A table of density, formation energy and volume per atom for crystals of four elements

For 7 crystals of four elements we list here the density, formation energy and volume per atom, which were obtained from calculations with PBEsol, carried out in GPAW 26.7.0.

```
crystal      structure  density (g/cm³)  formation energy (eV/atom)  volume per atom (Å³)
KNa4LiSb2         R-3m            2.685                      -0.412                 29.49
Cs2SrSnCl6      P4/mmm            3.291                      -1.917                 34.55
ZrSiGe4Sn2          Pm            5.038                       0.207                 26.67
Al3GaTe3Se        Immm            5.465                      -0.285                 23.26
In7Cu2Ag2Au         P2            9.353                      -0.035                 19.88
Ga4NiCu4Ir        P4mm           10.072                      -0.118                 12.92
TaCo3Ru3Mo       P-4m2           12.281                      -0.122                 12.79
```

Comparing the volume per atom with the density, one finds that a larger volume per atom goes with a lower density in most of the table. Compare Cs2SrSnCl6 and KNa4LiSb2. Although the volume per atom of Cs2SrSnCl6 is larger (34.55 Å³ against 29.49 Å³), its density (3.291 g/cm³) is higher than the 2.685 g/cm³ of KNa4LiSb2. Although Cs2SrSnCl6 has the larger volume per atom, it is the denser of the two, because its atoms are heavier on average: the mean atomic mass is 68 u for Cs2SrSnCl6 against 48 u for KNa4LiSb2. Since density is the mean atomic mass divided by the volume per atom, this difference in mass accounts for the result entirely. Of the crystals listed, TaCo3Ru3Mo has the highest density, 12.281 g/cm³, and KNa4LiSb2 the lowest, at 2.685 g/cm³.